For 11 point defects in crystals that contain palladium we give the defect formation energy and density of states near the Fermi level. All values were computed with PBE using SIESTA 5.4.2.

| crystal | crystal structure | defect | defect formation energy (eV) | DOS within 0.4 eV of the Fermi level (states/eV per atom) |
|---|---|---|---|---|
| Be5Pd | Imm2 | C interstitial, −0.5% biaxial strain in the (110) plane, cell of 37 atoms | 3.258 | 0.141 |
| NiPdAs | P-62m | Pd vacancy, cell of 26 atoms | 0.485 | 0.574 |
| Au2Pd | I4/mmm | Au vacancy, cell of 26 atoms | 1.304 | 0.453 |
| MnPdAs | P-62m | As vacancy (next to 3 Mn and 6 Pd), cell of 26 atoms | 0.022 | 0.463 |
| PdSe2 | Pa-3 | Se vacancy, cell of 23 atoms | 1.022 | 0.597 |
| Sr2Pd4SbAs2P | P4mm | As-on-Pd antisite (next to 2 As and 2 P), cell of 30 atoms | 1.868 | 0.413 |
| Pd6Si2Ge | P-6 | Si vacancy (site 2 of 2), cell of 26 atoms | 2.550 | 0.346 |
| TiCoPd3Si10 | R3m | Pd-on-Si antisite (site 9 of 10), cell of 45 atoms | -1.114 | 0.393 |
| NbPd2MoSi2 | Pmn2_1 | Pd vacancy (site 1 of 2), cell of 23 atoms | 1.615 | 0.539 |
| PdPt3Si2 | C222 | Pt vacancy (site 3 of 3), cell of 23 atoms | 1.918 | 0.348 |
| NiPdSi2 | Pmn2_1 | Ni vacancy, cell of 31 atoms | 1.927 | 0.302 |

Crystals with a higher density of states near the Fermi level mostly have a lower defect formation energy. Compare the Pd vacancy in NbPd2MoSi2 with the Pd-on-Si antisite in TiCoPd3Si10: the density of states near the Fermi level is 0.539 states/eV per atom and 0.393 states/eV per atom respectively, so the Pd vacancy in NbPd2MoSi2 has the higher density of states near the Fermi level, yet its defect formation energy is higher (1.615 eV against -1.114 eV).

The tendency also fails for the Se vacancy in PdSe2 and the As vacancy in MnPdAs. Although the Se vacancy in PdSe2 has the higher density of states near the Fermi level of the two (0.597 states/eV per atom, against 0.463 states/eV per atom for the As vacancy in MnPdAs), its defect formation energy is higher: 1.022 eV as opposed to 0.022 eV. The highest defect formation energy belongs to the C interstitial in Be5Pd (3.258 eV) and the lowest to the Pd-on-Si antisite in TiCoPd3Si10 (-1.114 eV).

Energies are given for neutral defects, taking the pure elements as the source and sink of atoms.